The work function, band gap and surface energy listed here for 17 films that contain aluminium are calculated values (PBE, VASP).

```
crystal            crystal structure    film  work function (eV)  band gap (eV)  surface energy (J/m²)
Al2In2CoAu(11-20)               R-3m   8.4 Å               4.241          0.000                   0.97
Al6Co(110)                      Immm  11.3 Å               4.224          0.000                   0.94
AlCoCu(100)                     I4mm   5.7 Å               4.455          0.000                   2.03
MgAl2(100)                      Cmcm   8.3 Å               4.056          0.000                   0.84
Al7Cu(010)                      Cmmm  17.3 Å               4.047          0.000                   0.98
Al4CuIr(100)                    I422   6.1 Å               4.332          0.000                   1.48
TiAl3(100)                    I4/mmm   7.8 Å               4.358          0.000                   1.70
Al3Ga(100)                    P2_1/m  19.9 Å               4.221          0.000                   0.63
TaAl(010)                       Cmmm  19.0 Å               4.101          0.000                   2.01
NaAlGe(100)                   P4/nmm   6.3 Å               3.672          0.000                   0.60
AlFeCo2(110)                  P4/mmm   8.1 Å               4.755          0.000                   2.14
Al2CoCuRu2(100)                 Cmmm   8.2 Å               4.639          0.000                   2.12
MgAl4(10-11)                    R-3m  10.1 Å               3.921          0.000                   0.82
Al3InCu2(110)                   Fmm2   8.7 Å               4.169          0.000                   0.84
Y3Al2(100)                  P4_2/mnm  16.5 Å               3.242          0.000                   1.18
Al2InN3(10-10)                 P-3m1   7.9 Å               4.588          0.000                   2.70
Zr3Al(111)                Cu3Au type   5.1 Å               3.969          0.000                   1.67
```

The highest surface energy belongs to Al2InN3(10-10), at 2.70 J/m², and the lowest surface energy to NaAlGe(100), at 0.60 J/m². Sorting by surface energy roughly sorts by work function as well, with larger work functions mostly among crystals of higher surface energy. An exception: Y3Al2(100) has a higher surface energy than Al3Ga(100) (1.18 J/m² against 0.63 J/m²), yet its work function is smaller (3.242 eV against 4.221 eV). Compared with Al6Co(110), Zr3Al(111) too combines a higher surface energy (1.67 J/m² against 0.94 J/m²) with a smaller work function (3.969 eV against 4.224 eV).